Calculated maximum shift of a host atom and density of states near the Fermi level of point defects in crystals that contain tungsten

For 9 point defects in crystals that contain tungsten, the maximum shift of a host atom and density of states near the Fermi level were calculated with PBEsol in VASP, and the results are collected in the following table.

```
crystal   crystal structure                                                     defect  max. shift of a host atom (Å)  DOS within 0.4 eV of the Fermi level (states/eV per atom)
ReW2O9                 Cmmm                         Re-on-W antisite, cell of 24 atoms                            0.0                                                       0.27
Al10WMo                P312          Mo-on-Al antisite (site 2 of 5), cell of 48 atoms                            0.0                                                       0.27
W3Mo5                  C2/m         W vacancy (next to 5 Mo and 3 W), cell of 31 atoms                            0.0                                                       0.59
W2B                  I4/mcm                           H interstitial, cell of 25 atoms                            0.0                                                       0.52
Ir3W               P6_3/mmc                               Ir vacancy, cell of 23 atoms                            0.1                                                       0.56
TiAl6W                 Cmmm                               Ti vacancy, cell of 31 atoms                            0.1                                                       0.33
W4MoSi10               Immm  Si vacancy (next to 1 Mo, 5 Si and 4 W), cell of 29 atoms                            0.1                                                       0.33
WN                  WC type                                W vacancy, cell of 35 atoms                            0.1                                                       0.42
WSiC2                P6_3mc                          Cu interstitial, cell of 33 atoms                            0.8                                                       0.36
```

The density of states near the Fermi level and the maximum shift of a host atom do not appear to be related in any clear way for the crystals listed here.